**Table of mean nearest-neighbour distance, band gap and maximum atomic spin moment for crystals of 5 elements**

This table holds calculated values, not measured ones: the mean nearest-neighbour distance, band gap and maximum atomic spin moment of 6 crystals of 5 elements, obtained with r2SCAN in the unnamed code. Unlike the other columns, the mean atomic mass follows from the formula alone.

| crystal | mean nearest-neighbour distance (Å) | mean atomic mass (u) | band gap (eV) | max. spin moment of an atom (μB) |
|---|---|---|---|---|
| ScCrFeCoO6 (R3) | 1.95 | 30.8 | 1.2 | 3.9 |
| BaCaInRuO6 (F-43m) | 2.14 | 48.9 | 1.1 | 1.8 |
| Cs4NaLiCo2F12 (R3m) | 2.19 | 45.4 | 0.9 | 3.1 |
| MnCuAgSiTe4 (I-4) | 2.61 | 95.6 | 0.5 | 4.5 |
| Zr2CoNi2RuSi4 (C222) | 2.39 | 57.2 | 0.0 | 0.9 |
| Co2Cu2AgAuSn2 (Pmmm) | 2.65 | 98.4 | 0.0 | 1.8 |

Crystals with a larger mean nearest-neighbour distance mostly have a smaller band gap. Compare MnCuAgSiTe4 with Zr2CoNi2RuSi4. Although MnCuAgSiTe4 has the larger mean nearest-neighbour distance, 2.61 Å against 2.39 Å, its band gap of 0.5 eV is larger than that of Zr2CoNi2RuSi4, 0.0 eV.